Results for films with (11-20) faces: surface energy and mean nearest-neighbour distance

For 8 films with (11-20) faces, the surface energy and mean nearest-neighbour distance were calculated with PET-MAD-S 1.6 using UPET 0.3.1, and the results are collected in the table below.

```
crystal             crystal structure    film  surface energy (J/m²)  mean nearest-neighbour distance (Å)
Ag2F(11-20)                 CdI2 type   4.6 Å                   0.78                               2.3990
AgBr(11-20)                  wurtzite  17.4 Å                   0.09                               2.6483
Zn4CdS5(11-20)                    R3m   5.8 Å                   0.53                               2.2949
Cd2PI(11-20)                     P3m1   6.5 Å                   0.31                               2.5663
CsNaCl2(11-20)                   R-3m   6.7 Å                   0.22                               2.9072
WSi2(11-20)                    P6_222   7.6 Å                   2.18                               2.5224
Ru(11-20)                         hcp   4.1 Å                   3.33                               2.4633
Al3Ga2Sb4As(11-20)                R3m   4.3 Å                   0.52                               2.5498
```

On the whole, the surface energy tends to fall as the mean nearest-neighbour distance rises. For WSi2(11-20) and Zn4CdS5(11-20) the pattern is reversed: WSi2(11-20) has the larger mean nearest-neighbour distance (2.5224 Å vs 2.2949 Å) but the higher surface energy (2.18 J/m² vs 0.53 J/m²). The mean nearest-neighbour distance ranges from 2.2949 Å for Zn4CdS5(11-20) to 2.9072 Å for CsNaCl2(11-20).